Table of surface energy and mean nearest-neighbour distance for films with (110) faces

Calculations with PET-OMat-S+D3(BJ) in UPET gave the surface energy and mean nearest-neighbour distance shown here. The table contains 8 films with (110) faces.

| crystal | crystal structure | film | surface energy (J/m²) | mean nearest-neighbour distance (Å) |
|---|---|---|---|---|
| HgS(110) | zinc blende | 18.7 Å | 0.37 | 2.527 |
| Sc2Si2O7(110) | C2/m | 10.2 Å | 1.09 | 1.716 |
| HfSi2C3(110) | Cmc2_1 | 14.9 Å | 2.39 | 1.901 |
| GaAs(110) | zinc blende | 16.3 Å | 0.80 | 2.454 |
| CdTe(110) | zinc blende | 11.7 Å | 0.36 | 2.799 |
| In2AsP(110) | I-42d | 17.2 Å | 0.72 | 2.570 |
| ZnSe(110) | zinc blende | 12.0 Å | 0.55 | 2.421 |
| MgSiN2(110) | I-42d | 9.8 Å | 2.54 | 1.800 |

MgSiN2(110) has the highest surface energy, with 2.54 J/m². CdTe(110) has the lowest, with 0.36 J/m². The surface energy mostly falls as the mean nearest-neighbour distance rises. Crystals with a larger mean nearest-neighbour distance usually show a lower surface energy. HfSi2C3(110) and Sc2Si2O7(110) go against this tendency. HfSi2C3(110) has the larger mean nearest-neighbour distance of the two (1.901 Å against 1.716 Å). Yet its surface energy is higher (2.39 J/m² against 1.09 J/m²). A mean surface energy of 2.01 J/m² holds for the 3 crystals that contain silicon. The remaining crystals give a mean of 0.56 J/m².